**Values of outward shift of the neighbours and defect formation energy for a set of point defects in crystals that contain tin**

Here are 16 point defects in crystals that contain tin with their outward shift of the neighbours and defect formation energy, calculated with MACE-MPA-0 using MACE 0.3.16.

```
crystal,crystal structure,defect,mean outward shift of neighbours (Å),defect formation energy (eV)
Ag3Sn,Pmmn,"Ag-on-Sn antisite, cell of 32 atoms",-0.045,0.03
Si3Ge2Sn2C3,R3m,"Si vacancy (site 3 of 3), cell of 29 atoms",-0.305,0.46
SiGe2SnO8,Pmmm,"Sn-on-Ge antisite (site 2 of 2), cell of 36 atoms",0.105,0.68
Ge2Sn3,R3m,"Ge vacancy (site 2 of 4), cell of 29 atoms",-0.439,0.82
SiSn,zinc blende,"Si vacancy, cell of 31 atoms",-0.279,0.92
SnC,wurtzite,"C vacancy, cell of 35 atoms",-0.076,1.23
Ni2AuSn,Heusler,"Ni-on-Sn antisite, cell of 32 atoms",-0.047,1.39
Ge5Sn,P3m1,"Ge vacancy (site 3 of 5), cell of 23 atoms",-0.297,1.71
TiCo2Sn,Heusler,"Sn-on-Ti antisite, cell of 32 atoms",0.006,2.33
Co3Sn2S2,R-3m,"S-on-Co antisite, cell of 28 atoms",0.472,2.74
Hf2SnC,P6_3/mmc,"C vacancy, cell of 31 atoms",0.040,3.30
ZnCdSnO4,Imma,"Cd-on-Sn antisite, cell of 28 atoms",0.166,3.59
Zr5Sn2C3,R-3m,"Zr vacancy (site 2 of 3), cell of 29 atoms",0.146,4.05
Si5SnC6,P3m1,"Si vacancy (site 1 of 5), cell of 47 atoms",0.125,6.17
GeSn3O8,Cmmm,"Sn vacancy (site 1 of 2), cell of 47 atoms",0.074,10.66
Si3SnO8,C2/m,"Si vacancy (site 2 of 2), cell of 47 atoms",0.147,11.89
```

There is a tendency for a larger outward shift of the neighbours to come with a higher defect formation energy. The Sn-on-Ge antisite in SiGe2SnO8 and the Ge vacancy in Ge5Sn go the other way. The outward shift of the neighbours is 0.105 Å for the Sn-on-Ge antisite in SiGe2SnO8 and -0.297 Å for the Ge vacancy in Ge5Sn, so larger for the Sn-on-Ge antisite in SiGe2SnO8, but the defect formation energy of the Sn-on-Ge antisite in SiGe2SnO8 is lower, 0.68 eV against 1.71 eV. Comparing the S-on-Co antisite in Co3Sn2S2 with the Sn vacancy in GeSn3O8 also breaks the pattern. With 0.472 Å, the S-on-Co antisite in Co3Sn2S2 has the larger outward shift of the neighbours of the two (against 0.074 Å for the Sn vacancy in GeSn3O8), while its defect formation energy of 2.74 eV is lower than the 10.66 eV of the Sn vacancy in GeSn3O8. Although the Zr vacancy in Zr5Sn2C3 and the Si vacancy in Si3SnO8 are nearly matched in outward shift of the neighbours (0.146 Å and 0.147 Å), their defect formation energy is quite different, 4.05 eV for the Zr vacancy in Zr5Sn2C3 and 11.89 eV for the Si vacancy in Si3SnO8.

These are neutral defects. The energies assume the atoms are exchanged with the pure elements.